The lattice parameter a and density of states near the Fermi level given here for 10 crystals of space group I4mm that contain iridium were calculated, with PBEsol as the method and GPAW as the code.

```json
[
  {"crystal": "BaIn2AgIr", "a (Å)": 4.559, "DOS within 0.2 eV of the Fermi level (states/eV per atom)": 0.587},
  {"crystal": "SrIrGe3", "a (Å)": 4.450, "DOS within 0.2 eV of the Fermi level (states/eV per atom)": 0.341},
  {"crystal": "LaIrGe3", "a (Å)": 4.413, "DOS within 0.2 eV of the Fermi level (states/eV per atom)": 0.294},
  {"crystal": "LaIrSi3", "a (Å)": 4.261, "DOS within 0.2 eV of the Fermi level (states/eV per atom)": 0.323},
  {"crystal": "CaIrSi3", "a (Å)": 4.176, "DOS within 0.2 eV of the Fermi level (states/eV per atom)": 0.376},
  {"crystal": "ZrIrSi3", "a (Å)": 4.061, "DOS within 0.2 eV of the Fermi level (states/eV per atom)": 0.405},
  {"crystal": "ScIrSi3", "a (Å)": 4.057, "DOS within 0.2 eV of the Fermi level (states/eV per atom)": 0.322},
  {"crystal": "NaIrSi3", "a (Å)": 4.017, "DOS within 0.2 eV of the Fermi level (states/eV per atom)": 0.361},
  {"crystal": "KLaIrO4", "a (Å)": 3.893, "DOS within 0.2 eV of the Fermi level (states/eV per atom)": 0.510},
  {"crystal": "CoNiIrSi6", "a (Å)": 3.833, "DOS within 0.2 eV of the Fermi level (states/eV per atom)": 0.284}
]
```

Of all entries, BaIn2AgIr has the largest lattice parameter a (4.559 Å), while CoNiIrSi6 has the smallest (3.833 Å). The lattice parameter a does not follow the density of states near the Fermi level in any clear way in this set. For the 6 entries that contain silicon, the lattice parameter a averages 4.067 Å. The remaining entries average 4.329 Å.